Minimum direct gaps of crystals that contain oxygen

The table covers 12 crystals that contain oxygen. Their minimum direct gaps were not measured but calculated, using AK13 as implemented in VASP. All crystal structures came from an earlier relaxation with HSE06. The mean atomic mass was worked out from the formula and was not part of the computed results.

```
crystal	structure	mean atomic mass (u)	minimum direct gap (eV)
InBiO3	Cm	74.4	4.265
HfO2	P4_2/nmc	70.2	5.500
HfO2	Pca2_1	70.2	5.346
W2SO5	P4mm	60.0	1.158
Cd2SnO4	Pbam	58.2	1.734
AlBiO3	Cm	56.8	3.779
SrWO4	I4_1/a	55.9	5.019
BaSrScNbO6	R3	45.9	3.478
SrTiO3	I4/mcm	36.7	2.362
ScInB2O6	R-3	27.7	5.059
ScVO4	I4_1/amd	26.6	3.161
ScGaB2O6	R-3	23.2	5.018
```

HfO2 (P4_2/nmc) came out with the largest minimum direct gap (5.500 eV), while W2SO5 had the smallest (1.158 eV). Knowing the mean atomic mass of a crystal here gave no clear indication of its minimum direct gap.